For 17 crystals of space group I4/mmm, volume per atom and density were computed with UPET 0.3.1 at the PET-OMat-S level and are collected below. Mean atomic masses follow directly from the chemical formulae and were not computed.

```
crystal	volume per atom (Å³)	density (g/cm³)	mean atomic mass (u)
CoNi3	10.8	9.06	58.8
Ni2Si	10.9	7.36	48.5
Ni3Cu	11.0	9.07	59.9
Nb2Cr2C3	11.2	6.91	46.5
NiCu3	11.5	9.02	62.3
Ni2Mo	12.4	9.52	71.1
TaNiSi2	13.6	9.01	74.0
Co3Ru2Si10	13.8	5.29	44.0
VAl3	14.7	3.72	33.0
TaGa3	16.0	10.11	97.5
Nb2WMo2	16.8	11.12	112.3
CeCu2Ge2	17.6	7.78	82.5
CeAg2Ge2	20.8	8.01	100.2
Ti2Pb3S7	22.9	5.70	78.5
AgSn2	24.3	7.86	115.1
CaMn2Pb2	25.3	7.41	112.9
Cs2PdI6	44.6	4.69	126.0
```

Crystals with a larger volume per atom tend to have a higher mean atomic mass as well. This does not hold for VAl3 and Ni3Cu: VAl3 has the larger volume per atom (14.7 Å³ against 11.0 Å³), but its mean atomic mass is lower (33.0 u against 59.9 u). The 6 crystals that contain nickel have a mean volume per atom of 11.7 Å³, the others 20.7 Å³. Across the set, volume per atom spans 10.8 Å³ (CoNi3) to 44.6 Å³ (Cs2PdI6).